Calculations with LDA in FLEUR were carried out for 13 crystals that contain tin. The table lists the resulting densities of states near the Fermi level. All calculations used structures previously relaxed at the PBE+D3(BJ) level. No calculation was needed for the mean atomic mass, which followed from the formula.

```
crystal,structure,DOS within 0.2 eV of the Fermi level (states/eV per atom),mean atomic mass (u)
PtSnSe4,C2/m,0.154,104.9
VSn2S6,P-3m1,0.290,53.4
TaSnSe4,P-3m1,0.346,102.6
TiSnSe4,C2/m,0.371,80.4
SnSe2,P6_3/mmc,0.422,92.2
SiSnTe,P4/nmm,0.431,91.5
NbSnTe2Se2,P2/m,0.443,104.1
InAuSn,I4mm,0.503,143.5
VSnS4,P2/m,0.509,49.6
SnTe2,CdI2 type,0.550,124.6
SnTe2,P6_3mc,0.559,124.6
VSnS4,C2/m,0.562,49.6
TiSn2Te6,P-3m1,0.585,116.8
```

Sorting the entries by mean atomic mass did not bring any order into the density of states near the Fermi level. Of the entries, 5 contain selenium. Their mean density of states near the Fermi level was 0.347 states/eV per atom, against 0.499 states/eV per atom for the others.